For this table I ran VASP 6.6.1 with r2SCAN on 12 point defects in crystals that contain scandium and took their outward shift of the neighbours, maximum gap near the Fermi level and defect formation energy from the output.

```
crystal     crystal structure                                               defect  mean outward shift of neighbours (Å)  max. gap near the Fermi level (eV)  defect formation energy (eV)
MgScGaO4                  R3m                         Sc vacancy, cell of 27 atoms                                  0.25                               2.615                          14.3
Sc4S3O3                   R32                          O vacancy, cell of 29 atoms                                  0.18                               1.035                           6.6
YSc2InN4                 P2/m    In-on-Sc antisite (site 1 of 2), cell of 32 atoms                                  0.05                               1.321                           4.6
ScNiSb           half-Heusler                         Sc vacancy, cell of 23 atoms                                  0.02                               0.393                           4.0
Sc2Ni2BiSb                R3m   Ni-on-Sc antisite (10-fold site), cell of 24 atoms                                 -0.02                               0.223                           3.8
Sc5GaN6                 P-6m2            N vacancy (site 4 of 4), cell of 35 atoms                                  0.06                               0.725                           2.8
Sc3InN4                I4/mmm  N vacancy (next to 2 In and 4 Sc), cell of 31 atoms                                  0.02                               0.355                           2.7
Sc4InN5                  R-3m            N vacancy (site 3 of 3), cell of 29 atoms                                  0.05                               0.554                           2.5
ScPtSb           half-Heusler                         Pt vacancy, cell of 23 atoms                                 -0.07                               0.323                           2.4
ScInN2                   C2/m  N vacancy (next to 4 In and 2 Sc), cell of 23 atoms                                  0.00                               0.314                           2.4
YScAlN3                    Cm     Sc-on-Y antisite (site 2 of 2), cell of 24 atoms                                 -0.06                               0.828                          -0.8
Sc3AlGaN5                I4mm                  Sc-on-Al antisite, cell of 50 atoms                                  0.09                               0.732                          -2.3
```

The spread in maximum gap near the Fermi level is set by the Sc vacancy in MgScGaO4, at 2.615 eV, and the Ni-on-Sc antisite in Sc2Ni2BiSb, at 0.223 eV. I see a general trend: a larger maximum gap near the Fermi level usually comes with a larger outward shift of the neighbours. Compare the Sc-on-Y antisite in YScAlN3 with the Sc vacancy in ScNiSb. The maximum gap near the Fermi level of the Sc-on-Y antisite in YScAlN3 is 0.828 eV, that of the Sc vacancy in ScNiSb 0.393 eV, but the outward shift of the neighbours of the Sc-on-Y antisite in YScAlN3, -0.06 Å, is smaller than that of the Sc vacancy in ScNiSb, 0.02 Å. If I take only the 3 crystals that contain gallium, the maximum gap near the Fermi level averages 1.357 eV. The others average 0.594 eV.

The defect energies assume neutral defects and atoms exchanged with the pure elements.